Calculations with r2SCAN, performed in VASP 6.6.1, provide the volume per atom and formation energy of the 13 crystals of space group F-43m tabulated below.

| crystal | volume per atom (Å³) | formation energy (eV/atom) |
|---|---|---|
| V4GaO8 | 10.06 | -2.414 |
| NaLuCo4O8 | 10.33 | -1.800 |
| BaSrNbAlO6 | 12.26 | -3.308 |
| NaSrHfNbO6 | 13.10 | -3.254 |
| BaNaHfNbO6 | 13.43 | -3.256 |
| KBaHfNbO6 | 13.64 | -3.297 |
| YHfNi4 | 14.23 | -0.369 |
| MgTiGaIr | 14.92 | -0.657 |
| TaAlNiAg | 15.00 | 0.017 |
| Li2InRh | 15.42 | -0.406 |
| Li2AgSn | 17.51 | -0.377 |
| Mg2AuSn | 20.59 | -0.090 |
| CdZnS2 | 22.41 | -0.853 |

Of all crystals listed, CdZnS2 shows the largest volume per atom (22.41 Å³). At the other end of the range stands V4GaO8, with 10.06 Å³. The formation energy and the volume per atom show a broad tendency to go together. Crystals with a higher formation energy mostly also have a larger volume per atom. A counterexample is provided by NaLuCo4O8 and KBaHfNbO6. The former has the higher formation energy, -1.800 eV/atom as opposed to -3.297 eV/atom, but the smaller volume per atom, 10.33 Å³ as opposed to 13.64 Å³.